Crystals that contain titanium: minimum direct gaps

The table below gives minimum direct gaps for 12 crystals that contain titanium, calculated with LDA using SIESTA. The atomic positions and cell shapes were taken from a prior relaxation with PBEsol. Unlike the other columns, the mean atomic mass does not come from the calculations but from the formula of each crystal.

| crystal | structure | mean atomic mass (u) | minimum direct gap (eV) |
|---|---|---|---|
| Sc3Ti2N3O4 | Immm | 28.1 | 0.4 |
| LiTiCrO4 | Imma | 24.4 | 0.9 |
| TiSi3C4 | P-4m2 | 22.5 | 1.3 |
| TiSnPb2O6 | P4mm | 67.7 | 2.1 |
| Ba2SrTi3O9 | Cmm2 | 43.3 | 2.1 |
| BaTiO3 | Amm2 | 46.6 | 2.5 |
| ZrHf2TiO8 | C222 | 52.0 | 2.9 |
| Ba2HfTiO6 | Amm2 | 59.7 | 3.0 |
| TiZnO3 | R-3 | 32.2 | 3.1 |
| HfTiO4 | I4_1/amd | 48.4 | 3.5 |
| TiCO4 | P6_3mc | 20.6 | 3.5 |
| TiSi3O8 | P3m1 | 21.7 | 4.3 |

The mean atomic mass and the minimum direct gap do not follow each other in any clear way here.